For 9 crystals that contain lead, the following table gives the maximum atomic spin moment and degree of spin polarisation near the Fermi level. These values come from calculations with r2SCAN+rVV10, carried out in VASP. It should be kept in mind that the geometries come from a prior relaxation with PBE.

```
crystal     structure  max. spin moment of an atom (μB)  degree of spin polarisation (%)
Sr2MnRePb4      I-4m2                             3.900                            32.37
HfRuPb2O6        C2/m                             1.458                           100.00
Mn2Al2GaPb       P4mm                             3.193                            31.84
CaTiBePb2      P4/nmm                             1.299                            14.77
MnPb            P2_13                             4.010                            38.00
Fe2Co4SiPb       R-3m                             3.036                            27.96
SrTiBePb2      P4/nmm                             1.381                            23.78
CoAg2Pb       Heusler                             1.985                            16.84
TiBeCdPb2      P4/nmm                             0.967                            10.89
```

The maximum atomic spin moment ranges from 0.967 μB for TiBeCdPb2 up to 4.010 μB for MnPb, so these two crystals mark the smallest and the largest maximum atomic spin moment in the table. On the whole, the maximum atomic spin moment and the degree of spin polarisation near the Fermi level rise together: where the maximum atomic spin moment is larger, the degree of spin polarisation near the Fermi level is mostly higher too, with some exceptions. A counterexample is provided by Mn2Al2GaPb, whose maximum atomic spin moment of 3.193 μB is larger than the 1.458 μB of HfRuPb2O6, while its degree of spin polarisation near the Fermi level (31.84 %) is nevertheless lower than the 100.00 % of HfRuPb2O6. Grouping the table in two, the 3 crystals that contain manganese reach a mean maximum atomic spin moment of 3.701 μB, and the other crystals one of 1.688 μB.